The table holds calculated mean nearest-neighbour distance and surface energy. It covers 10 films that contain arsenic. The method is MACE-MPA-0, and the program is MACE 0.3.16.

| crystal | crystal structure | film | mean nearest-neighbour distance (Å) | surface energy (J/m²) |
|---|---|---|---|---|
| Ga2AsN(11-20) | R3m | 5.4 Å | 2.0622 | 0.456 |
| Ga3AsPN(010) | Cm | 7.3 Å | 2.0799 | 0.515 |
| CoAs(010) | Pnma | 5.2 Å | 2.2785 | 1.220 |
| Ga4SbAsP2(11-20) | R3m | 10.0 Å | 2.4229 | 0.512 |
| CaCo2As2(101) | I4/mmm | 3.7 Å | 2.4421 | 1.018 |
| AlGaInAs3(100) | Imm2 | 10.3 Å | 2.5029 | 0.539 |
| Ga2In3As5(11-20) | R3m | 8.4 Å | 2.5473 | 0.445 |
| GaIn2As3(11-20) | P3m1 | 8.5 Å | 2.5650 | 0.445 |
| Ga5Sb4As(100) | I-4 | 19.0 Å | 2.6134 | 0.613 |
| YAs(001) | rock salt | 11.7 Å | 2.8727 | 0.733 |

Sorting by surface energy gives no clear order in mean nearest-neighbour distance. The mean nearest-neighbour distance ranges from 2.0622 Å for Ga2AsN(11-20) to 2.8727 Å for YAs(001).